Table of outward shift of the neighbours, maximum shift of a host atom and gap between filled and empty levels for point defects in crystals that contain fluorine

Using Quantum ESPRESSO and PBE, we calculated the outward shift of the neighbours, maximum shift of a host atom and gap between filled and empty levels for 10 point defects in crystals that contain fluorine, and the table shows the results.

```json
[
  {"crystal": "CsRbClF", "crystal structure": "P4mm", "defect": "F vacancy, cell of 31 atoms", "mean outward shift of neighbours (Å)": 1.2, "max. shift of a host atom (Å)": 1.17, "gap between filled and empty levels (eV)": 0.000},
  {"crystal": "RbMnF3", "crystal structure": "cubic perovskite", "defect": "Mn vacancy, cell of 29 atoms", "mean outward shift of neighbours (Å)": 0.3, "max. shift of a host atom (Å)": 0.35, "gap between filled and empty levels (eV)": 0.000},
  {"crystal": "BaF2", "crystal structure": "fluorite", "defect": "Ba vacancy, cell of 23 atoms", "mean outward shift of neighbours (Å)": 0.3, "max. shift of a host atom (Å)": 0.31, "gap between filled and empty levels (eV)": 0.000},
  {"crystal": "CsF", "crystal structure": "rock salt", "defect": "Cs vacancy, cell of 31 atoms", "mean outward shift of neighbours (Å)": 0.2, "max. shift of a host atom (Å)": 0.21, "gap between filled and empty levels (eV)": 0.000},
  {"crystal": "CrF3", "crystal structure": "R-3c", "defect": "Cr vacancy, cell of 31 atoms", "mean outward shift of neighbours (Å)": 0.2, "max. shift of a host atom (Å)": 0.19, "gap between filled and empty levels (eV)": 0.059},
  {"crystal": "CsCdF3", "crystal structure": "cubic perovskite", "defect": "Cs vacancy, cell of 39 atoms", "mean outward shift of neighbours (Å)": 0.1, "max. shift of a host atom (Å)": 0.10, "gap between filled and empty levels (eV)": 0.000},
  {"crystal": "RbF", "crystal structure": "rock salt", "defect": "F vacancy, cell of 31 atoms", "mean outward shift of neighbours (Å)": 0.1, "max. shift of a host atom (Å)": 0.09, "gap between filled and empty levels (eV)": 0.073},
  {"crystal": "CaF2", "crystal structure": "I4/mmm", "defect": "F vacancy, +1% biaxial strain in the (001) plane, cell of 23 atoms", "mean outward shift of neighbours (Å)": 0.0, "max. shift of a host atom (Å)": 0.03, "gap between filled and empty levels (eV)": 0.574},
  {"crystal": "BaSrF4", "crystal structure": "R-3m", "defect": "Sr-on-Ba antisite, cell of 24 atoms", "mean outward shift of neighbours (Å)": -0.1, "max. shift of a host atom (Å)": 0.09, "gap between filled and empty levels (eV)": 6.368},
  {"crystal": "KAuF4", "crystal structure": "I4/mcm", "defect": "Au-on-K antisite, cell of 24 atoms", "mean outward shift of neighbours (Å)": -0.1, "max. shift of a host atom (Å)": 0.16, "gap between filled and empty levels (eV)": 1.246}
]
```

A larger outward shift of the neighbours mostly comes with a smaller gap between filled and empty levels. Not every crystal fits. The Cr vacancy in CrF3 has an outward shift of the neighbours of 0.2 Å and the Cs vacancy in CsCdF3 one of 0.1 Å, so the outward shift of the neighbours of the Cr vacancy in CrF3 is larger. Yet the gap between filled and empty levels of the Cr vacancy in CrF3 is larger: 0.059 eV against 0.000 eV.